Calculations with PET-OMAD-S, performed in UPET 0.3.1, provide the density, formation energy and volume per atom of the 12 crystals that contain selenium gathered in the following table. The column for mean atomic mass is derived from the chemical formula rather than from the calculations.

| crystal | structure | mean atomic mass (u) | density (g/cm³) | formation energy (eV/atom) | volume per atom (Å³) |
|---|---|---|---|---|---|
| Na2Mg2SeC | Pmm2 | 30.9 | 2.367 | -0.03 | 21.7 |
| Hg6Te2SeS3 | P3m1 | 136.2 | 7.834 | -0.14 | 28.9 |
| Ge2TeSe | R-3m | 88.0 | 6.196 | -0.16 | 23.6 |
| Ge2SnSe2S | P3m1 | 75.7 | 5.574 | -0.32 | 22.5 |
| GePbSeS | R3m | 97.7 | 6.867 | -0.38 | 23.6 |
| Sn6Te2Se3S | Pm | 103.0 | 6.260 | -0.39 | 27.3 |
| Cd4Te2SeS | Pm | 102.0 | 5.613 | -0.46 | 30.2 |
| Zn5Te3Se2 | I-4m2 | 86.8 | 5.608 | -0.49 | 25.7 |
| NaBeAgSnSe4 | I-4 | 71.8 | 4.826 | -0.49 | 24.7 |
| Mg2ZnSe2S | Cmc2_1 | 50.7 | 3.560 | -1.09 | 23.6 |
| Mg4Se3S | Pm-3m | 45.8 | 3.893 | -1.31 | 19.5 |
| Sc4SeS3 | Pm-3m | 44.4 | 4.162 | -1.93 | 17.7 |

In terms of volume per atom, the table spans from Sc4SeS3, at 17.7 Å³, up to Cd4Te2SeS, at 30.2 Å³. Crystals with a higher mean atomic mass tend to have a larger volume per atom as well. Not every pair follows this pattern. Although Ge2TeSe has a higher mean atomic mass than NaBeAgSnSe4, 88.0 u versus 71.8 u, its volume per atom of 23.6 Å³ is smaller than that of NaBeAgSnSe4, which is 24.7 Å³. Averaged over the 5 crystals that contain tellurium, the volume per atom is 27.1 Å³, while the remaining crystals average 21.9 Å³. These results do not establish that each crystal can actually be made. Some of the structures considered exist only on paper.